The table below lists the density of states near the Fermi level and work function of 7 films that contain copper. All values were calculated with PBEsol in GPAW with local orbitals.

| crystal | crystal structure | film | DOS within 0.2 eV of the Fermi level (states/eV per atom) | work function (eV) |
|---|---|---|---|---|
| Al2Cu3(001) | – | 8 Å, Al at the surface | 0.323 | 4.3 |
| AlInCu3(001) | – | 8 Å, In at the surface | 0.402 | 4.3 |
| CuO(10-10) | wurtzite | 10.6 Å | 1.052 | 5.5 |
| ZnAl4Cu(100) | I422 | 12.2 Å | 0.389 | 4.4 |
| MgCuSe2(100) | Pmn2_1 | 8.0 Å | 0.559 | 5.9 |
| CuPt(11-20) | R-3m | 8.1 Å | 0.805 | 5.0 |
| AlCu3Sn(001) | – | 8 Å, Sn at the surface | 0.298 | 4.3 |

The highest density of states near the Fermi level in the table belongs to CuO(10-10), with 1.052 states/eV per atom. The lowest density of states near the Fermi level is that of AlCu3Sn(001), with 0.298 states/eV per atom. In general, the density of states near the Fermi level tends to be higher where the work function is larger. One deviation concerns ZnAl4Cu(100) and AlInCu3(001). The work function is larger for ZnAl4Cu(100), at 4.4 eV against 4.3 eV, but the density of states near the Fermi level of ZnAl4Cu(100), 0.389 states/eV per atom, is lower than that of AlInCu3(001), 0.402 states/eV per atom. Among the crystals in the table, 4 contain aluminium. Their mean density of states near the Fermi level is 0.353 states/eV per atom, compared with 0.805 states/eV per atom for the remainder.